Calculated minimum direct gaps of crystals that contain aluminium

The table below lists the minimum direct gaps I have calculated so far for 16 crystals that contain aluminium, using PBEsol in VASP. I did not relax the structures in this step. They come from an earlier relaxation with PBE. The column of mean atomic mass is derived from the formula of each crystal rather than calculated.

\begin{tabular}{lrrr}
\hline
crystal & structure & minimum direct gap (eV) & mean atomic mass (u) \\
\hline
Al2GaN3 & P3m1 & 2.78 & 27.62 \\
Al2S3 & P6\_1 & 3.17 & 30.03 \\
Al2GaInN4 & P3m1 & 1.12 & 36.82 \\
Sr4TaNbAl2O12 & I4/mmm & 0.75 & 43.51 \\
ScAl3B2N6 & P3m1 & 3.02 & 19.30 \\
Y2AlBiO6 & Fm-3m & 1.74 & 50.98 \\
Al3BiO6 & R3 & 2.71 & 38.59 \\
ScAlBi2 & R3m & 0.41 & 122.47 \\
ZnAlInO4 & R3m & 1.66 & 38.74 \\
Al2Te3 & P6\_1 & 1.48 & 87.35 \\
Al2GaIn2As5 & Cm & 0.30 & 72.79 \\
SrHfAl2O6 & Imm2 & 3.95 & 41.61 \\
NaAlO2 & Pna2\_1 & 3.72 & 20.49 \\
Ga3AlAs4 & Cm & 0.33 & 66.98 \\
Al2AsP & Cm & 1.63 & 39.96 \\
YAlGaN3 & Cm & 2.48 & 37.94 \\
\hline
\end{tabular}

On the whole, a lower mean atomic mass is mostly found in the crystals whose minimum direct gap is larger. The trend fails for SrHfAl2O6 and Al2GaInN4. SrHfAl2O6 leads in minimum direct gap, 3.95 eV to 1.12 eV, and yet its mean atomic mass of 41.61 u is higher than the 36.82 u of Al2GaInN4. Among the crystals that contain arsenic, 3 in all, the minimum direct gap averages 0.75 eV, against 2.23 eV for the others. SrHfAl2O6 comes out with the largest minimum direct gap in the table, 3.95 eV, while the smallest minimum direct gap, 0.30 eV, belongs to Al2GaIn2As5.